Calculated band gap and electron affinity of films with (10-10) faces

The band gap and electron affinity of 6 films with (10-10) faces were computed with CP2K 2026.2, using PBE, and are shown in the following table. Structural relaxation was done beforehand, with PBEsol.

\begin{tabular}{lrrrr}
\hline
crystal & crystal structure & film & band gap (eV) & electron affinity (eV) \\
\hline
LiBr(10-10) & wurtzite & 3.6 Å & 5.361 & 1.89 \\
MgZnO2(10-10) & R-3m & 3.5 Å & 1.461 & 4.08 \\
CdS(10-10) & wurtzite & 14.3 Å & 1.447 & 4.45 \\
Sc2Al3InN6(10-10) & P31m & 14.8 Å & 2.113 & 2.14 \\
LuF3(10-10) & P-3m1 & 13.4 Å & 6.882 & 2.02 \\
Ge(10-10) & P6\_3/mmc & 10.4 Å, H-capped & 0.733 & 3.06 \\
\hline
\end{tabular}

There is a tendency for the electron affinity to be smaller when the band gap is larger. One exception is MgZnO2(10-10). Its band gap is larger than that of Ge(10-10) (1.461 eV against 0.733 eV), and still its electron affinity, at 4.08 eV, is larger than that of Ge(10-10), at 3.06 eV. The largest electron affinity in the table belongs to CdS(10-10), at 4.45 eV. The smallest belongs to LiBr(10-10), at 1.89 eV.